For 7 crystals that contain silver, the net spin moment per atom and density of states near the Fermi level were calculated with LDA using GPAW 26.7.0, and the results are given below. Relaxed structures from PBE served as input for the calculations reported here.

| crystal | net moment per atom (μB) | DOS within 0.2 eV of the Fermi level (states/eV per atom) |
|---|---|---|
| AlCoAg (P3m1) | 0.3 | 0.8 |
| Ga2FeAg (Amm2) | 0.5 | 0.6 |
| TiCoNiAg (P4mm) | 0.0 | 0.4 |
| MnAl2Ag (P4/mmm) | 0.5 | 0.5 |
| CdNiAg3Se4 (P-43m) | 0.0 | 0.8 |
| CoCu4Ag (Cm) | 0.2 | 1.0 |
| TiAlCoAg (P4mm) | 0.0 | 0.9 |

In this table, the density of states near the Fermi level does not follow the net spin moment per atom in any clear way.